Listed below are 10 crystals that contain carbon together with their volume per atom, formation energy and density. All values were calculated with AM05 using SIESTA 5.4.2.

<table>
<tr><th>crystal</th><th>volume per atom (Å³)</th><th>formation energy (eV/atom)</th><th>density (g/cm³)</th></tr>
<tr><td>Hf5C5O2 (C2/m)</td><td>11.850</td><td>−1.3186</td><td>11.50</td></tr>
<tr><td>Ti3Ta3Si2C4 (P3m1)</td><td>12.198</td><td>−0.8124</td><td>8.97</td></tr>
<tr><td>TaNb2SbC2S2 (Pmn2_1)</td><td>14.429</td><td>−0.1484</td><td>8.30</td></tr>
<tr><td>Zr8SiCN6 (C2/m)</td><td>12.833</td><td>−1.5109</td><td>6.91</td></tr>
<tr><td>La6ZnInC2 (P4/mmm)</td><td>27.472</td><td>−0.1516</td><td>6.27</td></tr>
<tr><td>Ge4SnC (Cm)</td><td>21.201</td><td>0.4674</td><td>5.50</td></tr>
<tr><td>HfSi6Ge3C4 (R3m)</td><td>14.444</td><td>0.0978</td><td>5.03</td></tr>
<tr><td>ZrSi6Ge3C4 (R3m)</td><td>14.474</td><td>0.0890</td><td>4.31</td></tr>
<tr><td>Ge2CO6 (C222)</td><td>13.168</td><td>−1.2168</td><td>3.55</td></tr>
<tr><td>Si14GeC (P-42m)</td><td>18.867</td><td>0.0842</td><td>2.63</td></tr>
</table>

In general, the volume per atom is larger where the formation energy is higher. An exception is found for HfSi6Ge3C4 and La6ZnInC2: the formation energy of HfSi6Ge3C4 is higher (0.0978 eV/atom against −0.1516 eV/atom), yet its volume per atom is smaller (14.444 Å³ against 27.472 Å³). The largest volume per atom in the table is found for La6ZnInC2 (27.472 Å³), the smallest for Hf5C5O2 (11.850 Å³).